Films with (111) faces: electron affinity, mean nearest-neighbour distance, surface energy and band gap

Calculated electron affinity, mean nearest-neighbour distance, surface energy and band gap are given for 7 films with (111) faces, using PBE as implemented in Quantum ESPRESSO.

| crystal | crystal structure | film | electron affinity (eV) | mean nearest-neighbour distance (Å) | surface energy (J/m²) | band gap (eV) |
|---|---|---|---|---|---|---|
| Cs2SnI6(111) | Fm-3m | 13.9 Å | 5.245 | 3.18 | 0.0 | 0.479 |
| K2PtCl6(111) | Fm-3m | 11.5 Å | 4.753 | 2.58 | 0.1 | 1.948 |
| BaCl2(111) | fluorite | 8.5 Å | 1.764 | 3.17 | 0.2 | 5.307 |
| PbF2(111) | fluorite | 10.4 Å | 2.466 | 2.52 | 0.2 | 4.261 |
| SrF2(111) | fluorite | 10.1 Å | 1.357 | 2.51 | 0.3 | 6.327 |
| CaF2(111) | fluorite | 6.3 Å | 1.505 | 2.36 | 0.4 | 6.510 |
| Cu2O(111) | Pn-3m | 12.4 Å | 4.287 | 1.86 | 0.7 | 0.467 |

Among all entries, Cs2SnI6(111) has the largest electron affinity at 5.245 eV, while SrF2(111) has the smallest at 1.357 eV. Crystals with a larger electron affinity tend to have a smaller band gap. An exception is Cs2SnI6(111), whose electron affinity of 5.245 eV exceeds that of Cu2O(111) (4.287 eV), yet whose band gap (0.479 eV) is larger than that of Cu2O(111) (0.467 eV).